### Computed electron affinity, band gap and energy above the bulk of sheets that contain selenium

Let's start with the table. It holds the electron affinity, band gap and energy above the bulk of 7 sheets that contain selenium, all computed with PBE+D3(BJ) in VASP 6.6.1.

| crystal | form | electron affinity (eV) | band gap (eV) | energy above the bulk (J/m²) |
|---|---|---|---|---|
| SrSbSe3 | 2 layers | 4.6 | 1.328 | 0.266 |
| Y2Se3 | 3 layers | 4.7 | 1.705 | 0.334 |
| HfSn3Se8 | 2 layers | 5.7 | 0.273 | 0.377 |
| ZrSn2Se6 | 2 layers | 5.6 | 0.206 | 0.386 |
| Bi4Te3Se3 | 2 layers | 4.7 | 0.536 | 0.424 |
| Bi2TeSe2 | 3 layers | 4.8 | 0.650 | 0.427 |
| Hf3Se5S | 2 layers | 5.0 | 0.489 | 0.434 |

The electron affinity spans from 4.6 eV for SrSbSe3 up to 5.7 eV for HfSn3Se8. In general, a larger band gap comes with a smaller electron affinity in this table, with some exceptions. Not every pair fits. For Y2Se3 the band gap is 1.705 eV and for SrSbSe3 it is 1.328 eV, so Y2Se3 is ahead there. Its electron affinity, however, is larger: 4.7 eV for Y2Se3, 4.6 eV for SrSbSe3.